Net spin moments per atom of crystals of the Cu3Au type, computed values

The net spin moments per atom of the 19 crystals of the Cu3Au type in the following table are calculated values, obtained with PBE as implemented in FLEUR MaX-R8.1. The mean atomic mass needs no calculation of the crystal and is obtained from the formula alone.

```
crystal  net moment per atom (μB)  mean atomic mass (u)
Ti3Ag                       0.000                 62.87
Co3W                        0.121                 90.16
GaNi3                       0.201                 61.45
CrIr3                       0.288                157.16
CrRh3                       0.307                 90.18
VPt3                        0.309                159.05
VPd3                        0.316                 92.55
TiAg3                       0.534                 92.87
Mn3Pt                       0.553                 89.97
Ni3Pd                       0.612                 70.62
FeCu3                       0.665                 61.62
FePt3                       1.080                160.27
FePd3                       1.087                 93.78
MnPd3                       1.139                 93.55
Co3Cu                       1.311                 60.09
Co3Ag                       1.316                 71.17
GaFe3                       1.741                 59.31
GdTl3                       1.754                192.60
Tb3Al                       4.480                125.94
```

Within this set, knowing the net spin moment per atom of a crystal says little about its mean atomic mass. Similar net spin moments per atom, 1.741 μB for GaFe3 and 1.754 μB for GdTl3, go here with distinctly different mean atomic masses, 59.31 u and 192.60 u.